Below are 14 crystals with the zinc-blende structure with their formation energy and lattice parameter a, each calculated with r2SCAN+rVV10 using VASP.

```json
[
  {"crystal": "ZnS", "formation energy (eV/atom)": -1.015, "a (Å)": 5.37},
  {"crystal": "PbO", "formation energy (eV/atom)": -0.997, "a (Å)": 5.58},
  {"crystal": "TaN", "formation energy (eV/atom)": -0.889, "a (Å)": 4.73},
  {"crystal": "ZnSe", "formation energy (eV/atom)": -0.824, "a (Å)": 5.65},
  {"crystal": "CdS", "formation energy (eV/atom)": -0.810, "a (Å)": 5.86},
  {"crystal": "HgS", "formation energy (eV/atom)": -0.226, "a (Å)": 5.91},
  {"crystal": "InN", "formation energy (eV/atom)": -0.166, "a (Å)": 4.99},
  {"crystal": "SnS", "formation energy (eV/atom)": -0.122, "a (Å)": 6.44},
  {"crystal": "SiSn", "formation energy (eV/atom)": 0.160, "a (Å)": 6.01},
  {"crystal": "GePb", "formation energy (eV/atom)": 0.257, "a (Å)": 6.31},
  {"crystal": "GeC", "formation energy (eV/atom)": 0.300, "a (Å)": 4.56},
  {"crystal": "TiGe", "formation energy (eV/atom)": 0.366, "a (Å)": 5.80},
  {"crystal": "HS", "formation energy (eV/atom)": 0.845, "a (Å)": 4.38},
  {"crystal": "CO", "formation energy (eV/atom)": 2.363, "a (Å)": 4.33}
]
```

There is no evident relation between formation energy and lattice parameter a in these data.